The outward shift of the neighbours, maximum shift of a host atom and maximum gap near the Fermi level of point defects in crystals that contain lanthanum

For 15 point defects in crystals that contain lanthanum, the table gives the outward shift of the neighbours, maximum shift of a host atom and maximum gap near the Fermi level as calculated with PBEsol in the unnamed plane-wave code.

```
crystal    crystal structure                                            defect  mean outward shift of neighbours (Å)  max. shift of a host atom (Å)  max. gap near the Fermi level (eV)
KLaZnH6                 P3m1                      La vacancy, cell of 53 atoms                                 0.268                            0.3                                 1.4
La2Ti2O7              Cmc2_1         O vacancy (site 3 of 7), cell of 43 atoms                                 0.068                            0.4                                 2.6
LaScO3                  Pnma         O vacancy (5-fold site), cell of 39 atoms                                 0.026                            0.1                                 2.9
La3YO6                  P3m1         O vacancy (site 5 of 6), cell of 39 atoms                                 0.076                            0.1                                 2.9
LaYNb2O8                  C2         O vacancy (site 3 of 4), cell of 23 atoms                                −0.129                            0.3                                 2.7
LaGaO3                  Imma               Ga-on-La antisite, cell of 30 atoms                                −0.365                            0.6                                 2.5
Ba2LaSbO6                R-3               Sb-on-La antisite, cell of 40 atoms                                −0.075                            0.1                                 2.4
NaLaZr2O6               Imm2               La-on-Na antisite, cell of 40 atoms                                −0.094                            0.2                                 3.8
LaAlO3                  R-3c               La-on-Al antisite, cell of 40 atoms                                 0.263                            0.4                                 4.2
Ba2LaTaO6               Pmm2               La-on-Ba antisite, cell of 30 atoms                                −0.149                            0.8                                 2.5
Sr2LaRuO6                R-3               La-on-Sr antisite, cell of 30 atoms                                −0.100                            0.1                                 1.6
LaY3O6                  P3m1  La-on-Y antisite (site 3 of 3), cell of 30 atoms                                 0.068                            0.1                                 4.0
Ba2LaNbO6               C2/m                      La vacancy, cell of 39 atoms                                −0.019                            0.4                                 2.7
LaFeBi2O6                 R3        Bi vacancy (3-fold site), cell of 29 atoms                                 0.300                            0.5                                 0.4
RbLaS2                  R-3m                      La vacancy, cell of 27 atoms                                 0.267                            0.3                                 2.6
```

Of the crystals listed, the Bi vacancy in LaFeBi2O6 has the largest outward shift of the neighbours, at 0.300 Å, and the Ga-on-La antisite in LaGaO3 the smallest outward shift of the neighbours, at −0.365 Å. Across these crystals, the outward shift of the neighbours gives no clear indication of the maximum shift of a host atom.